Crystals of three elements and their net spin moments per atom

We calculated the net spin moments per atom of 14 crystals of three elements. The method was revPBE. The calculations ran in FLEUR MaX-R8.1. The structures used here come from an earlier relaxation with PBE. The mean atomic mass was not calculated. It is taken from the formula.

```
crystal   structure  net moment per atom (μB)  mean atomic mass (u)
Fe2PdIr      P4/mmm                     0.000                 102.6
Mn2TeSe       P-6m2                     0.000                  79.1
Ag2PtIr        Pmm2                     0.054                 150.8
FeCoF4         Cmmm                     0.229                  31.8
TiCrC2        Fd-3m                     0.235                  31.0
NiPdPt2        Pmmm                     0.427                 138.8
TaNbCo2      P4/mmm                     0.865                  97.9
YMn6Sn6      P6/mmm                     1.014                  87.0
MnCoNi6      P4/mmm                     1.139                  58.3
MnCdS2          R3m                     1.250                  57.9
EuIr2Ge2     I4/mmm                     1.379                 136.3
EuNi2Ge2     I4/mmm                     1.381                  82.9
Co9RhIr2      P-62m                     1.389                  84.8
Co9Rh2Ir      P-62m                     1.428                  77.4
```

The net spin moment per atom of EuIr2Ge2 is 1.379 μB, close to the 1.381 μB of EuNi2Ge2. Yet the mean atomic mass of EuIr2Ge2 is 136.3 u, while that of EuNi2Ge2 is 82.9 u. In this table the net spin moment per atom and the mean atomic mass show no clear relation.